## Calculated energy above the bulk and minimum direct gap in sheets that contain tin

Each row holds one of 9 sheets that contain tin. The columns give energy above the bulk and minimum direct gap. The values come from calculations with PBE+D3(BJ) in Quantum ESPRESSO 7.5.

```
crystal             form  energy above the bulk (J/m²)  minimum direct gap (eV)
SnO             5 layers                           0.6                    1.772
MgSn2O3         2 layers                           0.4                    1.616
Ge2SnSe3S3      2 layers                           0.4                    0.616
Sn5Se7S3    single layer                           0.4                    0.801
Sn4Se3S5        2 layers                           0.4                    0.882
Sn3Se4S2    single layer                           0.4                    0.829
SiSnSe2S2   single layer                           0.4                    0.684
Sn2SeS3     single layer                           0.3                    1.131
SnPb3I8         2 layers                           0.2                    2.233
```

- Of the crystals in the table, SnPb3I8 has the largest minimum direct gap, at 2.233 eV. The smallest minimum direct gap belongs to Ge2SnSe3S3, at 0.616 eV.
- Sorting the table by the energy above the bulk does not bring the minimum direct gaps into any clear order.
- The 6 crystals that contain sulfur have a mean minimum direct gap of 0.824 eV. For the others the mean is 1.874 eV.